This page gives calculated volume per atom and maximum atomic spin moment for 9 crystals of space group R-3m. The calculations were done in VASP 6.6.1 at the LDA level. Keep in mind that the mean atomic mass is worked out from the formula alone.

| crystal | mean atomic mass (u) | volume per atom (Å³) | max. spin moment of an atom (μB) |
|---|---|---|---|
| NiCu | 61.1 | 10.42 | 0.00 |
| Er2Al3Cu | 79.8 | 17.93 | 2.40 |
| FeW3 | 151.8 | 14.41 | 1.81 |
| Li2FeNi3O8 | 26.7 | 8.83 | 1.12 |
| Fe2Ni3 | 57.6 | 9.85 | 0.28 |
| CoO | 37.5 | 8.36 | 2.14 |
| Mn2CO | 34.5 | 8.43 | 2.48 |
| NaGdS2 | 61.1 | 21.68 | 6.77 |
| Fe2Pt3 | 139.4 | 13.44 | 2.37 |

NaGdS2 comes out with the largest volume per atom, at 21.68 Å³, while CoO has the smallest volume per atom, at 8.36 Å³. On the whole, the volume per atom and the mean atomic mass go up together: a larger volume per atom tends to come with a higher mean atomic mass. NaGdS2 and Fe2Pt3 do not follow this. The volume per atom of NaGdS2 is larger (21.68 Å³ versus 13.44 Å³), but its mean atomic mass of 61.1 u is lower than the 139.4 u of Fe2Pt3. The mean volume per atom is 8.54 Å³ for the 3 crystals that contain oxygen and 14.62 Å³ for all other crystals in the table.

Keep in mind that LDA tends to underestimate volumes a little, which makes the densities a bit too high.